**Crystals of space group Pmm2 that contain antimony: volume per atom and density**

Using PBE as implemented in VASP, we obtain the volume per atom and density of 16 crystals of space group Pmm2 that contain antimony, shown in the table. We take the mean atomic mass from the formula, so it does not depend on the calculations.

```
crystal      volume per atom (Å³)  density (g/cm³)  mean atomic mass (u)
AlGaIn2Sb4                   33.2            5.079                101.67
Ga2In2Sb3As                  31.5            5.332                101.16
In6Bi5Sb                     30.9            8.318                154.63
ZnPbSbP                      29.3            6.036                106.33
GaIn3Sb3N                    28.7            5.745                 99.18
In3Sb                        28.0            6.908                116.55
AlInSbP                      28.0            4.373                 73.63
ZnSnSbP                      27.7            5.048                 84.21
Al2In2Sb3N                   26.5            5.192                 82.86
AlSb3As4                     25.3            5.676                 86.49
ZnGeSbP                      24.9            4.857                 72.69
Al3SbAsP3                    23.9            3.217                 46.32
Ca2Li2SbAs                   23.9            3.371                 48.45
InB3Sb4                      21.9            6.000                 79.29
AlInSbN                      21.2            5.430                 69.39
Ga3InSbN3                    16.1            6.306                 60.97
```

The volume per atom and the mean atomic mass follow a common tendency, with a larger volume per atom generally going with a higher mean atomic mass. AlInSbP departs from this trend: its volume per atom is larger than that of AlSb3As4 (28.0 Å³ against 25.3 Å³), yet its mean atomic mass is lower (73.63 u against 86.49 u). These calculations leave open whether all the crystals can be made, since some of them are known only from theory.